This entry gives the calculated minimum direct gap and effective electron mass for 13 crystals that contain zinc, obtained with r2SCAN+rVV10 in VASP. Before these calculations, a relaxation with r2SCAN fixed the crystal structures.

| crystal | structure | minimum direct gap (eV) | electron mass (mₑ) |
|---|---|---|---|
| ZnCd2HgTe4 | P3m1 | 0.634 | 0.06 |
| TiZnN2 | P3m1 | 1.642 | 1.72 |
| Mg2ZnCdO4 | P4/mmm | 2.938 | 0.23 |
| ZnCd2HgS4 | P3m1 | 1.011 | 0.13 |
| MgZn7Se2S6 | P3m1 | 2.116 | 0.18 |
| ZnIn2S4 | I-4 | 2.051 | 0.21 |
| CdZnS2 | Ima2 | 1.849 | 0.17 |
| KZnCO3F | P-6m2 | 2.053 | 0.42 |
| MgZnSi2As4 | I-4 | 1.441 | 0.36 |
| ZnIn4CdSe8 | C2 | 1.392 | 0.14 |
| ZnCdSe2 | P-4m2 | 1.245 | 0.10 |
| ZnAl4CdSe8 | C2 | 2.687 | 0.21 |
| ZnCd2HgSe4 | P3m1 | 0.495 | 0.06 |

A mean effective electron mass of 0.14 mₑ holds for the 8 crystals that contain cadmium, against 0.58 mₑ for the rest. The effective electron mass and the minimum direct gap mostly rise together: a larger effective electron mass usually comes with a larger minimum direct gap. Against the trend, the minimum direct gap of TiZnN2 is smaller than that of ZnAl4CdSe8, 1.642 eV against 2.687 eV, although its effective electron mass is larger, 1.72 mₑ against 0.21 mₑ.